### Comparing crystals of space group R3c by minimum direct gap, minimum optical phonon frequency and maximum zone-centre phonon frequency without LO shift

The table brings together 15 crystals of space group R3c and their minimum direct gap, minimum optical phonon frequency and maximum zone-centre phonon frequency without LO shift, every figure the result of a calculation with r2SCAN, run in the unnamed code.

| crystal | minimum direct gap (eV) | min. optical phonon at Γ (cm⁻¹) | max. phonon at Γ, no LO shift (cm⁻¹) |
|---|---|---|---|
| GaInS3 | 0.99 | 63 | 355 |
| ScInO3 | 3.51 | 145 | 637 |
| NaBiO3 | 0.79 | 151 | 652 |
| GaInO3 | 2.51 | 139 | 657 |
| ScGaO3 | 4.73 | 175 | 664 |
| ScCrO3 | 2.68 | 229 | 677 |
| CrBiO3 | 2.38 | 78 | 697 |
| AlInO3 | 3.14 | 151 | 698 |
| ZnSnO3 | 2.00 | 110 | 700 |
| ScAlO3 | 5.38 | 242 | 719 |
| AlBiO3 | 3.53 | 77 | 742 |
| MgHfO3 | 5.93 | 160 | 762 |
| MgSiO3 | 6.52 | 283 | 859 |
| LiNbO3 | 4.08 | 156 | 889 |
| Ag3PO4 | 1.08 | 29 | 1002 |

- As a loose trend, the minimum optical phonon frequency is higher in those crystals whose minimum direct gap is larger.
- The trend is not without exceptions. The minimum direct gap of AlBiO3 is larger than that of NaBiO3, 3.53 eV compared with 0.79 eV, but the minimum optical phonon frequency of AlBiO3 is lower: 77 cm⁻¹ against 151 cm⁻¹.
- The same thing happens with LiNbO3 and ScCrO3, whose minimum direct gaps are 4.08 eV and 2.68 eV respectively. Despite the larger minimum direct gap, LiNbO3 ends up with a minimum optical phonon frequency of 156 cm⁻¹, which is lower than the 229 cm⁻¹ of ScCrO3.